Calculated volume per atom and density of crystals that contain iron

We compute the volume per atom and density of 8 crystals that contain iron with rMS-RPBEl, using VASP, and collect the results in the table below. The mean atomic mass column reflects the composition only and is not a result of the calculations.

| crystal | structure | volume per atom (Å³) | density (g/cm³) | mean atomic mass (u) |
|---|---|---|---|---|
| FeNiPt2 | P4/mmm | 13.36 | 15.7 | 126.2 |
| FeN | I4/mmm | 8.45 | 6.9 | 34.9 |
| FeNi3 | Cu3Au type | 10.84 | 8.9 | 58.0 |
| FeRuSi4 | P4/mmm | 13.35 | 5.6 | 44.9 |
| FeO | I4/mmm | 10.20 | 5.8 | 35.9 |
| FeSi2 | P4/mmm | 12.29 | 5.0 | 37.3 |
| FeRuSi4 | Pmma | 13.31 | 5.6 | 44.9 |
| TaFePb2O6 | P4/mmm | 13.12 | 9.5 | 74.7 |

The table spans volume per atom values between 8.45 Å³, for FeN, and 13.36 Å³, for FeNiPt2. A higher mean atomic mass mostly goes with a larger volume per atom in this set. Compared with FeRuSi4 (P4/mmm), TaFePb2O6 has a higher mean atomic mass (74.7 u against 44.9 u), yet a smaller volume per atom (13.12 Å³ against 13.35 Å³), contrary to the trend. The 3 crystals that contain silicon have a mean volume per atom of 12.98 Å³, and the remaining ones a mean volume per atom of 11.19 Å³.